**Calculated minimum optical phonon frequency and mean nearest-neighbour distance for crystals that contain sulfur**

Below are the minimum optical phonon frequency and mean nearest-neighbour distance of 10 crystals that contain sulfur. Each value was computed with r2SCAN+rVV10 in VASP.

| crystal | structure | min. optical phonon at Γ (cm⁻¹) | mean nearest-neighbour distance (Å) |
|---|---|---|---|
| B2S3 | R-3c | 46.9 | 1.8181 |
| HfPtSe2S2 | Pm | 68.7 | 2.4760 |
| Ga3InSe3S | P3m1 | 19.3 | 2.4746 |
| MoSnS4 | P2/m | -75.3 | 2.4432 |
| GaCuS2 | P4/mmm | 47.4 | 2.4661 |
| HfSeS | P2_1/m | 59.3 | 2.5746 |
| ZrHfSe2S2 | Pm | 64.9 | 2.5846 |
| HgGeS | P3m1 | 23.7 | 2.7482 |
| TaSnS4 | P-6m2 | -62.3 | 2.5341 |
| TiS3 | P2_1/m | 84.7 | 2.2424 |

In this set of crystals, mean nearest-neighbour distance and minimum optical phonon frequency appear to be unrelated. With mean nearest-neighbour distances of 2.4746 Å and 2.4432 Å, Ga3InSe3S and MoSnS4 are almost equal in mean nearest-neighbour distance. Their minimum optical phonon frequencies, 19.3 cm⁻¹ and -75.3 cm⁻¹, are not.

Where a phonon frequency in the table is negative, it is to be read as imaginary, and the structure is then not stable in this form.